**Calculated maximum shift of a host atom and outward shift of the neighbours of nitrogen vacancies**

This table gives calculated values of the maximum shift of a host atom and outward shift of the neighbours for 9 nitrogen vacancies. The calculations used PET-OMat-S as implemented in UPET.

```
crystal     crystal structure                                                    defect  max. shift of a host atom (Å)  mean outward shift of neighbours (Å)
Ba3LiN               P6_3/mmc                               N vacancy, cell of 29 atoms                          0.231                                 0.224
Sc3AlIn2N6               P3m1                 N vacancy (site 4 of 6), cell of 35 atoms                          0.200                                 0.139
YSc2InN4                 P2/m  N vacancy (next to 2 In, 3 Sc and 1 Y), cell of 31 atoms                          0.153                                 0.037
ScAlN2                  P-6m2       N vacancy (next to 2 Al and 3 Sc), cell of 47 atoms                          0.162                                 0.006
AlGaIn2N4                  Pm                 N vacancy (site 3 of 4), cell of 31 atoms                          0.236                                -0.009
ScInN2                   Pmmn       N vacancy (next to 4 In and 2 Sc), cell of 31 atoms                          0.136                                -0.015
InN                  wurtzite                               N vacancy, cell of 35 atoms                          0.049                                -0.044
Al2GaIn3N6               P3m1       N vacancy (next to 1 Ga and 3 In), cell of 35 atoms                          0.158                                -0.074
AlGaAsN                  P3m1                               N vacancy, cell of 35 atoms                          0.654                                -0.102
```

Of the crystals in the table, the N vacancy in AlGaAsN has the largest maximum shift of a host atom at 0.654 Å, and the N vacancy in InN has the smallest, at 0.049 Å. There is no obvious connection here between the outward shift of the neighbours and the maximum shift of a host atom. The 3 crystals that contain gallium have a mean maximum shift of a host atom of 0.349 Å, compared with 0.155 Å for the others.